Here we summarize SevenNet-0+D3(BJ) calculations in SevenNet of the outward shift of the neighbours, defect formation energy and maximum shift of a host atom for 7 point defects in crystals that contain oxygen.

| crystal | crystal structure | defect | mean outward shift of neighbours (Å) | defect formation energy (eV) | max. shift of a host atom (Å) |
|---|---|---|---|---|---|
| ZrHfO4 | P-4m2 | Hf vacancy, cell of 23 atoms | 0.4 | 16.32 | 0.38 |
| YAuO2 | P6_3/mmc | Y vacancy, cell of 31 atoms | 0.2 | 10.30 | 0.25 |
| ZnCdSn2O6 | R3 | Cd vacancy, cell of 39 atoms | 0.0 | 4.81 | 0.24 |
| PbTiO3 | P4mm | O vacancy (next to 2 Ti), cell of 29 atoms | 0.1 | 5.10 | 0.17 |
| Rb2Hf2O5 | P4/mmm | O vacancy (4-fold site), cell of 35 atoms | 0.1 | 5.55 | 0.15 |
| Mg2TiGeO6 | R3 | Mg vacancy (site 2 of 2), cell of 39 atoms | 0.1 | 8.49 | 0.14 |
| YAlO3 | Imma | O vacancy (5-fold site), cell of 39 atoms | -0.1 | 8.37 | 0.13 |

If you sort the crystals by maximum shift of a host atom, the outward shift of the neighbours mostly increases along with it, though a few crystals break the pattern. Compare the Cd vacancy in ZnCdSn2O6 and the O vacancy in Rb2Hf2O5. The maximum shift of a host atom is larger for the Cd vacancy in ZnCdSn2O6 (0.24 Å against 0.15 Å), but the outward shift of the neighbours of the Cd vacancy in ZnCdSn2O6 is smaller (0.0 Å against 0.1 Å), contrary to the trend. The maximum shift of a host atom spans from 0.13 Å for the O vacancy in YAlO3 to 0.38 Å for the Hf vacancy in ZrHfO4. These are neutral defects, and the energies assume that atoms are exchanged with the pure elements.